Mean nearest-neighbour distance and surface energy of films with (010) faces

Below are 13 films with (010) faces with their mean nearest-neighbour distance and surface energy, all computed with SevenNet-0 using SevenNet.

| crystal | crystal structure | film | mean nearest-neighbour distance (Å) | surface energy (J/m²) |
|---|---|---|---|---|
| CsRbCu2O4(010) | Amm2 | 5.1 Å | 2.070 | 0.16 |
| BaSrI2F2(010) | P2_1/m | 9.1 Å | 2.683 | 0.24 |
| ZnAsS(010) | Pnma | 7.4 Å | 2.351 | 0.31 |
| HfO2(010) | Pnma | 6.6 Å | 2.092 | 0.62 |
| WP2(010) | Cmc2_1 | 11.1 Å | 2.276 | 0.69 |
| Ba2LaNbO6(010) | C2/m | 9.2 Å | 2.190 | 0.97 |
| NiPdSi2(010) | P2_1/m | 10.2 Å | 2.314 | 1.10 |
| VMo2Si5Ge(010) | Cm | 4.5 Å | 2.491 | 1.12 |
| Ni2SiGe(010) | P2_1/m | 6.8 Å | 2.297 | 1.29 |
| Al2GaInN4(010) | Cm | 4.8 Å | 1.881 | 1.60 |
| Ti3CrN4(010) | C2/m | 5.9 Å | 1.950 | 2.11 |
| Si2GeN4(010) | P2_1/m | 7.5 Å | 1.708 | 2.32 |
| NbMo(010) | Cmmm | 13.8 Å | 2.755 | 2.38 |

The table shows no clear relation between mean nearest-neighbour distance and surface energy. NbMo(010) has the highest surface energy in the table (2.38 J/m²), and CsRbCu2O4(010) has the lowest surface energy (0.16 J/m²). If the table is split, the 3 crystals that contain nitrogen come to a mean surface energy of 2.01 J/m², the rest to 0.89 J/m².